## Mean nearest-neighbour distance and longitudinal speed of sound across crystals of three elements

The table below lists the calculated mean nearest-neighbour distance and longitudinal speed of sound of 11 crystals of three elements. All values were obtained with PBE in the unnamed plane-wave code.

| crystal | structure | mean nearest-neighbour distance (Å) | longitudinal speed of sound (km/s) |
|---|---|---|---|
| MoSiC2 | P3m1 | 1.938 | 8.143 |
| Al4Co3Ru | Im-3m | 2.509 | 7.287 |
| ZnHg2Se3 | C2 | 2.512 | 1.940 |
| Lu3PbS4 | Pm-3m | 2.777 | 3.970 |
| Pb7SeS6 | C2/m | 3.003 | 3.507 |
| NaNbO3 | cubic perovskite | 2.153 | 8.593 |
| Ta4Si3C | Pm-3m | 2.500 | 5.263 |
| Al6As5P | Cm | 2.441 | 6.039 |
| Si3GeO8 | P2/m | 1.802 | 10.210 |
| AlPO4 | I-4 | 1.576 | 5.012 |
| TiGeO3 | cubic perovskite | 2.101 | 7.796 |

Broadly speaking, mean nearest-neighbour distance and longitudinal speed of sound move in opposite directions in this table. The tendency does not hold everywhere. For NaNbO3, the mean nearest-neighbour distance is 2.153 Å, above the 1.576 Å of AlPO4, but the longitudinal speed of sound of NaNbO3, 8.593 km/s, is higher than that of AlPO4, 5.012 km/s. Of all the entries, Pb7SeS6 shows the largest mean nearest-neighbour distance and AlPO4 the smallest: 3.003 Å against 1.576 Å. Al4Co3Ru and ZnHg2Se3 have nearly the same mean nearest-neighbour distance, 2.509 Å and 2.512 Å, but clearly different longitudinal speeds of sound: 7.287 km/s and 1.940 km/s.